# Fermi velocity and net spin moment per atom of crystals that contain nickel

This section looks at 11 crystals that contain nickel. For each of them, the Fermi velocity and net spin moment per atom were calculated with PBE, using GPAW. A separate method, PBEsol, was used to relax the crystal structures before these calculations were made.

```
crystal               mean Fermi velocity (×10⁵ m/s)  net moment per atom (μB)
AlNi3 (P-6m2)                                   2.26                       0.1
Ni2PCl (P3m1)                                   1.39                       0.1
FeNiB2 (Amm2)                                   3.19                       0.3
VNiSi (half-Heusler)                            1.45                       0.3
NiPd (P-3m1)                                    2.06                       0.5
Ni2Pt (CdI2 type)                               2.90                       0.5
CoNiPd2 (P2/m)                                  2.51                       0.8
MnFeCoNi (Pmm2)                                 2.36                       0.9
Co2NiRh (P3m1)                                  2.88                       1.1
Co2NiPd (Cmmm)                                  3.22                       1.1
FeNiPdRh (Pmmm)                                 3.42                       1.2
```

FeNiB2 and Co2NiPd have nearly the same Fermi velocity (3.19 ×10⁵ m/s and 3.22 ×10⁵ m/s), but their net spin moment per atom is clearly different, 0.3 μB for FeNiB2 and 1.1 μB for Co2NiPd. Crystals with a higher Fermi velocity mostly have a larger net spin moment per atom as well, although this is a tendency and not a strict rule. FeNiB2 and MnFeCoNi go against this tendency. FeNiB2 has the higher Fermi velocity of the two (3.19 ×10⁵ m/s against 2.36 ×10⁵ m/s), but its net spin moment per atom (0.3 μB) is smaller than that of MnFeCoNi (0.9 μB). Another case that does not fit is the comparison of AlNi3 with VNiSi. Here AlNi3 reaches a higher Fermi velocity of 2.26 ×10⁵ m/s, compared with 1.45 ×10⁵ m/s for VNiSi, and yet its net spin moment per atom of 0.1 μB is smaller than the 0.3 μB of VNiSi. The mean net spin moment per atom is 1.0 μB for the 4 crystals that contain cobalt and 0.4 μB for the others.